**Formation energy and volume per atom across crystals of space group Amm2**

This data set contains 12 crystals of space group Amm2. For each, UPET with PET-MAD-S 1.6 provides the calculated formation energy and volume per atom.

| crystal | formation energy (eV/atom) | volume per atom (Å³) |
|---|---|---|
| Si4GeC3 | 0.153 | 12.53 |
| Ga4Ag3 | 0.078 | 17.54 |
| Ti3Cu5IrW | −0.076 | 13.69 |
| TiTaSi4 | −0.449 | 14.29 |
| TiAlRu | −0.485 | 15.27 |
| HfTi3Si8 | −0.541 | 14.64 |
| TaWMoP3 | −0.694 | 14.88 |
| Ta3CN2 | −1.002 | 11.66 |
| Hf3Nb5C2N6 | −1.353 | 11.33 |
| Ta2Nb3N5 | −1.367 | 10.86 |
| Hf3Nb5N8 | −1.481 | 11.18 |
| Zr3Hf3C2N4 | −1.716 | 12.20 |

- As a rule, though not without exceptions, the formation energy is higher where the volume per atom is larger.
- The tendency does not hold for TiAlRu and Si4GeC3. Although TiAlRu has a larger volume per atom (15.27 Å³, against 12.53 Å³ for Si4GeC3), its formation energy of −0.485 eV/atom is lower than the 0.153 eV/atom of Si4GeC3.
- The table's largest volume per atom belongs to Ga4Ag3 (17.54 Å³), its smallest to Ta2Nb3N5 (10.86 Å³).